# Calculated minimum direct gap and formation energy for crystals of space group P4mm

Below are minimum direct gap and formation energy for 12 crystals of space group P4mm. All numbers come from HSE06 calculations run in VASP.

| crystal | minimum direct gap (eV) | formation energy (eV/atom) |
|---|---|---|
| Sc2AlInN4 | 1.48 | -1.220 |
| BaTiO3 | 3.83 | -3.280 |
| Sc2GaInN4 | 1.60 | -0.975 |
| SrNbNO2 | 3.51 | -2.418 |
| BaTiS3 | 1.27 | -1.778 |
| KNbO3 | 3.90 | -2.650 |
| CsNbO3 | 3.93 | -2.578 |
| BaNbNO2 | 3.26 | -2.410 |
| YSc2InN4 | 1.41 | -1.428 |
| NaNbO3 | 4.08 | -2.633 |
| CaNbNO2 | 3.43 | -2.384 |
| SrTaNO2 | 2.72 | -2.485 |

Crystals with a higher formation energy mostly have a smaller minimum direct gap, though not in every case. Sc2GaInN4 and BaTiS3 go against this: Sc2GaInN4 has the higher formation energy (-0.975 eV/atom against -1.778 eV/atom), yet its minimum direct gap is larger, 1.60 eV against 1.27 eV.